Listed below are 14 films with (001) faces with their mean nearest-neighbour distance and maximum atomic spin moment, as obtained from PBE calculations in GPAW.

```
crystal,crystal structure,film,mean nearest-neighbour distance (Å),max. spin moment of an atom (μB)
MnCu5(001),P2/m,19.0 Å,2.574,3.332
MnS2(001),Pa-3,11.0 Å,2.253,2.969
KMnS2(001),C2/c,7.3 Å,2.458,2.934
Fe(001),–,"7 Å, Fe at the surface",2.453,2.920
SrFePbO4(001),–,"12 Å, Pb at the surface",2.093,2.703
Fe2CuAuBi2(001),–,"8 Å, Bi at the surface",2.703,2.643
FeCo4(001),Immm,12.6 Å,2.433,2.627
Sr2MnO4(001),–,"12 Å, Sr at the surface",2.112,2.618
Co4Ir(001),C2/m,5.4 Å,2.463,1.814
NiWO4(001),P2/c,9.9 Å,1.849,1.577
V4GaS8(001),F-43m,9.8 Å,2.303,1.339
V2Sn3O10(001),–,"8 Å, V at the surface",1.919,0.961
V3Ni2Pt4(001),–,"13 Å, Ni at the surface",2.613,0.538
CoGe(001),P2_13,9.3 Å,2.366,0.498
```

- Of all entries, MnCu5(001) has the largest maximum atomic spin moment, 3.332 μB, and CoGe(001) the smallest maximum atomic spin moment, 0.498 μB.
- The data give no consistent trend of mean nearest-neighbour distance with maximum atomic spin moment.
- Fe2CuAuBi2(001) and Sr2MnO4(001) have nearly the same maximum atomic spin moment (2.643 μB and 2.618 μB), but their mean nearest-neighbour distance differs clearly: 2.703 Å and 2.112 Å.